## Exciton binding energy and refractive index at 589 nm with excitons for a set of crystals of four elements

The values of exciton binding energy and refractive index at 589 nm with excitons in this table are calculated, not measured. They come from G0W0+BSE runs in VASP 6.6.1 for 8 crystals of four elements. The crystal structures had been relaxed with HSE06 before these calculations. Unlike the other columns, the mean atomic mass follows directly from the formula.

```
crystal            binding energy of the lowest direct exciton (eV)  mean atomic mass (u)  refractive index at 589 nm, with excitons
Ba2TiSnO6 (Fm-3m)                                             0.736                  53.7                                        2.3
Ba2ZrTiO6 (P4mm)                                              0.621                  51.0                                        2.2
Zr2HfTiO8 (Cmm2)                                              0.702                  44.7                                        2.2
Zr2TiGeO8 (Cmm2)                                              0.594                  35.9                                        2.2
Zr2TiSiO8 (Cmm2)                                              0.802                  32.2                                        2.2
Ca2Ti2SO5 (Fmm2)                                              0.774                  28.8                                        2.1
Li8SiSnO8 (Amm2)                                              1.405                  18.4                                        1.7
NaLi3C2O6 (P-3m1)                                             1.946                  13.7                                        1.6
```

The exciton binding energy ranges from 0.594 eV for Zr2TiGeO8 to 1.946 eV for NaLi3C2O6. The exciton binding energy tends to fall as the mean atomic mass rises. Some crystals do not follow this.

Ba2TiSnO6 has a higher mean atomic mass than Zr2TiGeO8, at 53.7 u against 35.9 u. Yet its exciton binding energy is larger, at 0.736 eV against 0.594 eV. Split the table into the 4 crystals that contain zirconium and the rest. The mean exciton binding energy is 0.680 eV for the first group and 1.215 eV for the second.